# Entropy at 298 K, volume per atom and heat capacity at 300 K in a set of crystals of space group Pm-3m

This table gathers calculated entropy at 298 K, volume per atom and heat capacity at 300 K for 12 crystals of space group Pm-3m. The calculations were done in Quantum ESPRESSO with PBEsol.

```
crystal,entropy at 298 K (J/(K·mol of atoms)),volume per atom (Å³),isobaric heat capacity at 300 K (J/(K·mol of atoms))
Ti4C3N,13,9.724,17.5
CaMg3O4,18,10.654,20.4
Zr3InN4,22,12.115,20.9
Sc4SeS3,29,17.681,23.6
SrCa3Se4,37,26.474,24.4
La4As3P,37,28.094,24.3
Ba4SeS3,41,32.770,24.6
Na4ICl3,42,25.311,26.5
KNa3Br4,46,28.675,26.1
Na4I3Br,49,31.393,26.7
Pb4TeSe3,53,29.670,26.1
Cs3RbI4,63,54.067,26.4
```

As a rule of thumb for this table, the entropy at 298 K is higher in crystals whose volume per atom is larger. La4As3P and Na4ICl3 go against this. Although La4As3P has the larger volume per atom of the two, 28.094 Å³ against 25.311 Å³, its entropy at 298 K is lower, 37 J/(K·mol of atoms) against 42 J/(K·mol of atoms). Likewise, Ba4SeS3 has a larger volume per atom than KNa3Br4 (32.770 Å³ and 28.675 Å³, respectively), while its entropy at 298 K is lower (41 J/(K·mol of atoms) against 46 J/(K·mol of atoms)). The volume per atom spans from 9.724 Å³ for Ti4C3N to 54.067 Å³ for Cs3RbI4. The 3 crystals that contain iodine have a mean volume per atom of 36.924 Å³, the others one of 21.762 Å³.